Results for crystals of space group Cm: band gaps

This table collects calculated band gaps for 13 crystals of space group Cm. The calculations used PBE+D3(BJ) and were carried out in CP2K. Before the present calculations, each structure was relaxed with PBE. The column for mean atomic mass is derived from the formula of each crystal and involves no calculation.

```
crystal        mean atomic mass (u)  band gap (eV)
Ga5AsP4                       54.74          1.189
Ga2Cd3SnO8                    51.67          0.354
AlGaIn2O6                     42.23          1.577
Al2Ga2InAs5                   68.28          0.491
Zn2Ga2CdGeO8                  41.66          0.626
Sn5SbAs6                      97.07          0.000
Al2SiGeO7                     24.24          3.371
GaAlP2                        39.66          1.702
Al4Si2GeSnO14                 26.34          2.925
Ga5AsPN3                      49.65          0.000
AlGaO3                        28.94          2.946
Ga8As7P                       69.58          0.270
Ba4Zn2Bi2AsP                 120.39          0.346
```

Averaged over the 6 crystals that contain aluminium, the band gap is 2.169 eV. For the rest of the table the mean is 0.398 eV. Crystals with a larger band gap tend to have a lower mean atomic mass, though not without exception. One exception is Al2Ga2InAs5 compared with Ga5AsPN3. Its band gap of 0.491 eV exceeds the 0.000 eV of Ga5AsPN3, while its mean atomic mass of 68.28 u is higher than the 49.65 u of Ga5AsPN3.